This step of the workflow collects the surface energy and mean nearest-neighbour distance of 13 films that contain gallium, each calculated with PET-OMat-S using UPET.

```
crystal           crystal structure    film  surface energy (J/m²)  mean nearest-neighbour distance (Å)
AlGa2P3(100)                   Imm2   5.8 Å                   0.84                                2.356
Ga3As2P(100)                   Imm2   7.9 Å                   0.60                                2.401
Ga2Au(111)             antifluorite   3.6 Å                   0.43                                2.631
GaBSb2(11-20)                   R3m   6.0 Å                   0.37                                2.256
Sc4GaPt3(11-20)                R-3m   9.3 Å                   1.07                                2.744
Al4GaCo5(101)                P4/mmm  11.1 Å                   2.50                                2.431
Ca2GaSn(010)                   Amm2   9.1 Å                   0.68                                2.951
ScGaN2(10-10)                  R-3m   5.4 Å                   1.25                                1.943
AlGaO3(0001)                    R-3  13.3 Å                   0.92                                1.880
Ga4InSb2As3(010)               Imm2   6.4 Å                   0.48                                2.569
Al4GaP5(100)                    I-4   4.3 Å                   1.11                                2.300
AlGa2As2P(010)                 Imm2  18.0 Å                   0.56                                2.417
SrAlGaS4(100)                P4/nbm  11.0 Å                   0.20                                2.396
```

At 2.50 J/m², the surface energy of Al4GaCo5(101) is the highest in this set, while SrAlGaS4(100) has the lowest surface energy, 0.20 J/m². In this table, the mean nearest-neighbour distance and the surface energy show no clear relation to each other.